Below, 11 point defects in crystals that contain aluminium are compared by their distance to the site's neighbours and change in volume per atom, each calculated with PBEsol as implemented in VASP 6.6.1.

\begin{tabular}{lrrrr}
\hline
crystal & crystal structure & defect & mean distance to neighbours (Å) & change in volume (\%) \\
\hline
Al3Ga5N8 & P3m1 & 16.7\% Mn & 1.95 & 0.488 \\
Al2Pt & antifluorite & Sn-doped, cell of 24 atoms & 2.63 & 1.772 \\
AlBP2 & P-4m2 & Si-doped, cell of 32 atoms & 2.07 & 0.093 \\
ZrAl3 & Cu3Au type & Hf-doped, cell of 32 atoms & 2.87 & -0.168 \\
NbAl3 & I4/mmm & Sn-doped, cell of 36 atoms & 2.88 & 1.101 \\
Al2Ga3InN6 & P3m1 & Mn-doped, cell of 36 atoms & 1.99 & 0.515 \\
InAlN2 & R3m & 25\% C & 2.08 & 3.274 \\
Y6ScAlN8 & C2/m & 12.5\% C & 2.39 & 2.186 \\
AlGaIn2O6 & P-6m2 & 16.7\% P & 2.06 & 15.765 \\
LiAlO2 & P3m1 & Mg-doped, cell of 36 atoms & 2.04 & 0.176 \\
AlCdAsSe & R3m & Sn-doped, cell of 28 atoms & 2.71 & 2.710 \\
\hline
\end{tabular}

The change in volume per atom spans from -0.168 % for Hf-doped ZrAl3 up to 15.765 % for AlGaIn2O6 with 16.7% P. For these crystals, the change in volume per atom and the distance to the site's neighbours appear to vary independently of each other. Of the crystals in the table, 3 contain indium. Their mean change in volume per atom is 6.518 %, against 1.045 % for the others.